Below are 13 crystals that contain sodium with their volume per atom and density. The values were calculated with PBEsol, using VASP. The mean atomic mass is not an output of the calculations but is fixed by the formula.

\begin{tabular}{lrrrr}
\hline
crystal & structure & volume per atom (Å³) & density (g/cm³) & mean atomic mass (u) \\
\hline
NaLa3 & Cu3Au type & 33.9 & 5.38 & 110 \\
NaI & P2\_13 & 32.8 & 3.79 & 75 \\
NaI & zinc blende & 44.1 & 2.82 & 75 \\
NaScSe2 & C2/m & 22.5 & 4.17 & 56 \\
NaHgH3 & P2/c & 12.1 & 6.23 & 45 \\
K3Na & Fm-3m & 60.3 & 0.97 & 35 \\
K3NaS2 & P-6m2 & 26.0 & 2.17 & 34 \\
NaCl3 & Pm-3n & 19.7 & 2.73 & 32 \\
NaCl & P4mm & 20.5 & 2.37 & 29 \\
NaCl & NiAs type & 22.1 & 2.20 & 29 \\
NaF & Cmcm & 12.6 & 2.77 & 21 \\
NaHF2 & R-3m & 11.9 & 2.16 & 15 \\
NaH & Cmcm & 14.1 & 1.41 & 12 \\
\hline
\end{tabular}

Crystals with a higher mean atomic mass mostly have a larger volume per atom as well, though not without exceptions. Compare NaHgH3 with NaCl (NiAs type): mean atomic mass 45 u against 29 u, volume per atom 12.1 Å³ against 22.1 Å³. The mean atomic mass of NaHgH3 is higher, and still its volume per atom is smaller.